**Band gap, surface energy, ionisation energy and mean nearest-neighbour distance of films that contain gallium**

All values in the table are calculated results: the band gap, surface energy, ionisation energy and mean nearest-neighbour distance of 6 films that contain gallium, obtained with HSE06 in VASP.

| crystal | crystal structure | film | band gap (eV) | surface energy (J/m²) | ionisation energy (eV) | mean nearest-neighbour distance (Å) |
|---|---|---|---|---|---|---|
| Ga2In3P5(100) | I-4m2 | 8.0 Å | 1.904 | 0.701 | 5.6 | 2.4337 |
| AlGa2As2P(010) | Imm2 | 5.9 Å | 1.054 | 0.728 | 5.9 | 2.3947 |
| ScGaN2(10-10) | R-3m | 5.4 Å | 1.820 | 1.546 | 4.0 | 1.9219 |
| Al3Ga3Sb2As3P(010) | Cm | 18.4 Å | 1.338 | 0.626 | 5.3 | 2.4502 |
| Ga4CdSb4S(11-20) | R3m | 6.4 Å | 0.894 | 0.512 | 5.2 | 2.5615 |
| GaSiO3(10-10) | P-31m | 8.1 Å | 4.570 | 1.255 | 8.2 | 1.7273 |

- The surface energy ranges from 0.512 J/m² for Ga4CdSb4S(11-20) up to 1.546 J/m² for ScGaN2(10-10).
- Most of the time, the crystals whose mean nearest-neighbour distance is larger are the ones whose surface energy is lower.
- This does not hold for ScGaN2(10-10) and GaSiO3(10-10), though: the mean nearest-neighbour distance of ScGaN2(10-10) is larger (1.9219 Å compared with 1.7273 Å), yet its surface energy is higher than that of GaSiO3(10-10) (1.546 J/m² compared with 1.255 J/m²).
- For the 3 crystals in the table that contain phosphorus, the mean surface energy comes to 0.685 J/m². For all the others it is 1.104 J/m².